The data set contains 8 crystals that contain strontium. For each, the volume per atom, band gap, effective electron mass and formation energy were calculated with PBEsol, using the unnamed code.

```
crystal      structure  volume per atom (Å³)  band gap (eV)  electron mass (mₑ)  formation energy (eV/atom)
Cs3Sr2PbCl9      P-3m1                 35.46          4.333                0.69                      -2.080
SrLa3As3S        P-6m2                 32.94          0.641                0.91                      -1.364
Sr2Ca2Bi2O        Imm2                 28.57          0.718                0.20                      -1.539
Sr3Bi2O8          R-3m                 16.67          1.183                0.26                      -1.769
BaSrZrSnO6      I4/mmm                 14.02          2.559                0.32                      -2.830
Sr2ZrHfO6       P4/mcc                 13.60          3.883                0.68                      -3.393
Sr2ScTaO6         C2/c                 12.92          3.441                0.67                      -3.293
SrTiGa2O6       P4/mmm                 10.75          0.351                0.95                      -1.971
```

Within the table, the band gap is largest for Cs3Sr2PbCl9, at 4.333 eV, and smallest for SrTiGa2O6, at 0.351 eV. Across the table, the formation energy mostly falls as the band gap rises, though not in every case. One case that departs from this is Cs3Sr2PbCl9, whose band gap of 4.333 eV exceeds the 3.441 eV of Sr2ScTaO6, while its formation energy of -2.080 eV/atom is higher than the -3.293 eV/atom of Sr2ScTaO6. A second departure from the tendency appears in the comparison of Sr2Ca2Bi2O with SrTiGa2O6. Here Sr2Ca2Bi2O has the larger band gap (0.718 eV versus 0.351 eV), whereas its formation energy, -1.539 eV/atom, is higher than the -1.971 eV/atom computed for SrTiGa2O6.